Here 10 titanium vacancies are listed with maximum gap near the Fermi level, maximum atomic spin moment, maximum shift of a host atom and defect formation energy. These values were calculated in the unnamed code with PBE.

```
crystal        crystal structure                                                                 defect  max. gap near the Fermi level (eV)  max. spin moment of an atom (μB)  max. shift of a host atom (Å)  defect formation energy (eV)
ZrTi3O8                     C222                             Ti vacancy (site 1 of 2), cell of 35 atoms                                1.85                               0.5                           1.40                          13.4
TiO2                        C2/m                             Ti vacancy (5-fold site), cell of 35 atoms                                2.06                               0.4                           1.23                           4.1
NaTi2BiO6                     R3                             Ti vacancy (6-fold site), cell of 29 atoms                                1.16                               0.8                           0.62                          12.6
Ba4Ti2PtO10                 Cmce                                           Ti vacancy, cell of 33 atoms                                1.96                               0.6                           0.61                          12.3
La4Ti5Te3O24                  P1                             Ti vacancy (site 1 of 5), cell of 35 atoms                                1.83                               0.6                           0.58                          11.1
BaTiO3                      Cmm2  Ti vacancy, +2.4% biaxial strain in the (110) plane, cell of 29 atoms                                2.24                               0.5                           0.47                          13.4
TiSiO4                        P2                             Ti vacancy (site 2 of 2), cell of 35 atoms                                2.79                               0.7                           0.44                          16.7
ZrHfTi2O8                    I-4                             Ti vacancy (site 1 of 2), cell of 23 atoms                                2.50                               0.6                           0.29                          14.8
NaSr2LaTi4O12              P-42m                                           Ti vacancy, cell of 39 atoms                                1.95                               0.4                           0.28                          14.5
Ba2TiPbO6                   P4mm                                           Ti vacancy, cell of 39 atoms                                1.43                               0.9                           0.24                          14.4
```

The defect formation energy ranges from 4.1 eV for the Ti vacancy in TiO2 to 16.7 eV for the Ti vacancy in TiSiO4. Crystals with a higher defect formation energy mostly have a smaller maximum shift of a host atom. The rule has exceptions. Compare the Ti vacancy in ZrTi3O8 with the Ti vacancy in La4Ti5Te3O24. The defect formation energy of the Ti vacancy in ZrTi3O8 is higher: 13.4 eV against 11.1 eV. The maximum shift of a host atom of the Ti vacancy in ZrTi3O8 is larger: 1.40 Å against 0.58 Å.